Here 7 crystals that contain sulfur are compared by their effective electron mass, band gap and effective hole mass, each value calculated with PBE as implemented in FLEUR. Structural relaxation was not part of these runs: it had been done before with r2SCAN.

\begin{tabular}{lrrrr}
\hline
crystal & structure & electron mass (mₑ) & band gap (eV) & hole mass (mₑ) \\
\hline
Au2S & Pn-3m & 0.252 & 2.117 & 0.454 \\
PbS & rock salt & 0.153 & 0.438 & 0.138 \\
ScCdS2Cl & P2/m & 0.299 & 1.133 & 0.536 \\
BeHgS2 & R3m & 0.144 & 0.853 & 0.348 \\
MgHgS2 & R3m & 0.115 & 0.781 & 0.301 \\
MgPb2SeS2 & I4/mmm & 0.250 & 0.986 & 0.417 \\
BaAg2S2 & I4/mmm & 0.181 & 0.915 & 0.937 \\
\hline
\end{tabular}

The band gap ranges from 0.438 eV for PbS up to 2.117 eV for Au2S. Effective electron mass and band gap tend to move together here, a larger effective electron mass mostly coming with a larger band gap.

PbS runs against this trend. Its effective electron mass is larger than that of BeHgS2 (0.153 mₑ against 0.144 mₑ), yet its band gap is smaller (0.438 eV against 0.853 eV). For Au2S the effective electron mass is 0.252 mₑ, for MgPb2SeS2 it is 0.250 mₑ, nearly equal. Their band gap, however, is 2.117 eV and 0.986 eV respectively.

Usually the band gaps obtained with PBE fall below the measured ones.